So far I have finished 11 films with (010) faces. The table shows their electron affinity, band gap and ionisation energy, all calculated with LDA in VASP 6.6.1. Before these calculations, the structures had been relaxed with PBE.

| crystal | crystal structure | film | electron affinity (eV) | band gap (eV) | ionisation energy (eV) |
|---|---|---|---|---|---|
| YTaO4(010) | P2/c | 16.6 Å | 3.884 | 3.981 | 7.865 |
| TiO2(010) | Pnma | 5.7 Å | 4.848 | 3.280 | 8.128 |
| ScInS3(010) | Cm | 3.8 Å | 4.560 | 2.024 | 6.584 |
| BiSeI(010) | Pnma | 8.4 Å | 4.138 | 1.818 | 5.956 |
| SiO2(010) | Cc | 8.8 Å | 5.371 | 1.573 | 6.944 |
| Ge2N2O(010) | Cmc2_1 | 5.8 Å | 5.271 | 1.439 | 6.709 |
| GeSnO4(010) | Cmmm | 6.6 Å | 6.835 | 1.184 | 8.019 |
| GeSnS2(010) | Cm | 7.9 Å | 4.024 | 0.973 | 4.997 |
| Bi2Sb2Te3Se3(010) | Cm | 8.4 Å | 4.363 | 0.807 | 5.170 |
| Si3Ge5C2(010) | Cm | 7.3 Å | 4.725 | 0.310 | 5.035 |
| Ba2Sn(010) | Pnma | 11.4 Å | 2.474 | 0.182 | 2.656 |

Of the crystals in the table, YTaO4(010) has the largest band gap (3.981 eV) and Ba2Sn(010) the smallest band gap (0.182 eV). As far as I can see, the ionisation energy tends to follow the band gap: where the band gap is larger, the ionisation energy is usually higher too. The trend fails for ScInS3(010) and GeSnO4(010). ScInS3(010) leads in band gap, 2.024 eV to 1.184 eV, and yet its ionisation energy of 6.584 eV is lower than the 8.019 eV of GeSnO4(010). The same kind of exception appears for BiSeI(010) and Ge2N2O(010). With 1.818 eV, the band gap of BiSeI(010) is larger than the 1.439 eV of Ge2N2O(010), yet the ionisation energy of BiSeI(010), 5.956 eV, is lower than that of Ge2N2O(010), 6.709 eV.